Table of surface energy and mean nearest-neighbour distance for films with (001) faces

The table lists 12 films with (001) faces with their surface energy and mean nearest-neighbour distance. Every value comes from my PET-OMat-S+D3(BJ) calculations in UPET.

| crystal | crystal structure | film | surface energy (J/m²) | mean nearest-neighbour distance (Å) |
|---|---|---|---|---|
| NaSi2(001) | P4_132 | 8.0 Å | 0.63 | 2.5592 |
| Ga2AsP(001) | C2/m | 20.0 Å | 1.00 | 2.3849 |
| CdS(001) | rock salt | 5.4 Å | 0.51 | 2.6430 |
| Sc2AlN3(001) | Immm | 4.6 Å | 3.36 | 2.0738 |
| W2MoSi6(001) | C222 | 19.8 Å | 2.44 | 2.5081 |
| Hg2P3Cl(001) | C2/c | 3.7 Å | 0.50 | 2.3673 |
| RbCl(001) | rock salt | 13.1 Å | 0.19 | 3.2877 |
| ZrTiO4(001) | P2/c | 10.3 Å | 1.24 | 1.9412 |
| SnS2(001) | Fd-3m | 10.6 Å | 0.53 | 2.5321 |
| ZrHfO4(001) | P2/c | 7.9 Å | 1.40 | 2.0617 |
| NiRuSi2(001) | P2_1 | 9.1 Å | 2.58 | 2.3599 |
| Ag2Te(001) | P2_1/c | 15.2 Å | 0.74 | 2.7908 |

I get the highest surface energy for Sc2AlN3(001) (3.36 J/m²) and the lowest surface energy for RbCl(001) (0.19 J/m²). I see a general trend: a higher surface energy usually comes with a smaller mean nearest-neighbour distance. One case that goes against this is Ag2Te(001) and Hg2P3Cl(001): Ag2Te(001) has the higher surface energy of the two (0.74 J/m² against 0.50 J/m²), yet its mean nearest-neighbour distance of 2.7908 Å is larger than the 2.3673 Å of Hg2P3Cl(001).